In the following table you will find 8 films that contain zinc together with their work function, surface energy and mean nearest-neighbour distance. All of these numbers were calculated with LDA in VASP.

```
crystal,crystal structure,film,work function (eV),surface energy (J/m²),mean nearest-neighbour distance (Å)
ZnCu3(11-20),R-3m,5.1 Å,4.623,1.8,2.4168
MnZn2Ni(110),P4/mmm,7.4 Å,4.750,2.1,2.4320
TmZn(110),CsCl type,4.9 Å,3.376,1.1,2.8569
MgZnO2(010),Cmmm,7.7 Å,5.265,3.5,1.8833
Mg2ZnO3(10-10),P-3m1,7.7 Å,4.271,3.0,1.9412
ZnAl4Pt(100),I422,6.1 Å,4.514,1.3,2.5057
LaDyZnCd(110),F-43m,5.2 Å,3.376,1.0,2.9549
Zr4ZnPt(100),C2/m,10.7 Å,4.056,2.2,2.7584
```

Crystals with a larger mean nearest-neighbour distance mostly have a smaller work function. The tendency does not hold for MnZn2Ni(110) and Mg2ZnO3(10-10). The mean nearest-neighbour distance of MnZn2Ni(110) is 2.4320 Å and that of Mg2ZnO3(10-10) is 1.9412 Å, but the work function of MnZn2Ni(110), 4.750 eV, is larger than the 4.271 eV of Mg2ZnO3(10-10).